For each of 11 films with (001) faces, the table gives the surface energy, density of states near the Fermi level and work function as calculated with PBEsol in ABINIT 10.8.3.

```
crystal,crystal structure,film,surface energy (J/m²),DOS within 0.2 eV of the Fermi level (states/eV per atom),work function (eV)
CeTe(001),rock salt,12.5 Å,0.5,3.8,3.120
TiRu2(001),I4_1/amd,17.6 Å,2.7,1.2,4.693
TiSi(001),Pnma,5.0 Å,2.6,1.2,4.374
ZrAg(001),P4/nmm,19.6 Å,2.5,0.9,4.064
VS(001),Pnma,11.4 Å,1.3,0.9,4.538
AlW2(001),Fmmm,13.1 Å,3.9,0.8,5.637
Li(001),fcc,17.2 Å,0.5,0.5,3.169
TiAl2(001),I4_1/amd,18.1 Å,1.8,0.4,4.339
Al(001),fcc,18.1 Å,1.2,0.4,4.216
TaC(001),rock salt,11.1 Å,1.8,0.3,3.718
ScN(001),rock salt,11.2 Å,1.4,0.0,3.584
```

The work function is largest for AlW2(001) and smallest for CeTe(001), at 5.637 eV and 3.120 eV respectively. The table shows a broad positive relation between work function and surface energy: a larger work function usually accompanies a higher surface energy. A deviation: VS(001) has work function 4.538 eV and surface energy 1.3 J/m², while ZrAg(001) has work function 4.064 eV and surface energy 2.5 J/m². Although the work function of VS(001) is larger, its surface energy is lower. Crystals that contain aluminium (3 in the table) average 4.731 eV in work function, against 3.907 eV for the others.